**Calculated ionisation energy, minimum direct gap and electron affinity of films with (100) faces that contain arsenic**

This table contains 7 films with (100) faces that contain arsenic. Their ionisation energy, minimum direct gap and electron affinity were computed in GPAW with LDA. Prior to these calculations, all structures were relaxed with r2SCAN.

```
crystal          crystal structure   film  ionisation energy (eV)  minimum direct gap (eV)  electron affinity (eV)
AlGa2As3(100)                 Imm2  4.0 Å                    5.60                     1.80                     3.9
GaAlAs2(100)                Pmn2_1  8.0 Å                    5.38                     1.12                     4.3
AlIn2As3(100)                I-4m2  6.3 Å                    5.21                     0.80                     4.9
Ga5As4P(100)                  Imm2  7.9 Å                    5.24                     1.02                     4.2
BaCdAsF(100)                P4/nmm  8.8 Å                    3.71                     0.81                     2.9
GaIn2SbAs2(100)               Imm2  8.6 Å                    5.06                     0.84                     4.2
Ga3Sb2As(100)                I-4m2  8.5 Å                    4.78                     0.40                     4.4
```

The smallest minimum direct gap was calculated for Ga3Sb2As(100) and the largest for AlGa2As3(100), with values of 0.40 eV and 1.80 eV respectively. Where the ionisation energy is higher, the minimum direct gap is mostly larger too. An exception is found in AlIn2As3(100) and BaCdAsF(100): the ionisation energy of AlIn2As3(100) is higher (5.21 eV against 3.71 eV), yet its minimum direct gap is smaller (0.80 eV against 0.81 eV). Averaged over the 3 crystals that contain aluminium, the minimum direct gap is 1.24 eV, while the remaining crystals average 0.77 eV.